The following table gives calculated values of lattice parameter b and formation energy for 8 crystals of space group Immm that contain carbon. All calculations used PBEsol and were run in Quantum ESPRESSO.

| crystal | b (Å) | formation energy (eV/atom) |
|---|---|---|
| Zr2Hf3C5 | 4.63 | -0.9847 |
| LiC | 4.81 | 0.0519 |
| Ti2VCN2 | 4.15 | -1.4229 |
| NbV2C3 | 4.26 | -0.5109 |
| ZrHf4C5 | 4.62 | -1.0018 |
| Ta2VC3 | 4.36 | -0.5967 |
| TaNb2C3 | 4.45 | -0.6620 |
| Hf2NbC3 | 4.55 | -0.9081 |

Within this set, the formation energy does not follow the lattice parameter b in any clear way. The lattice parameter b is largest for LiC and smallest for Ti2VCN2, at 4.81 Å and 4.15 Å respectively.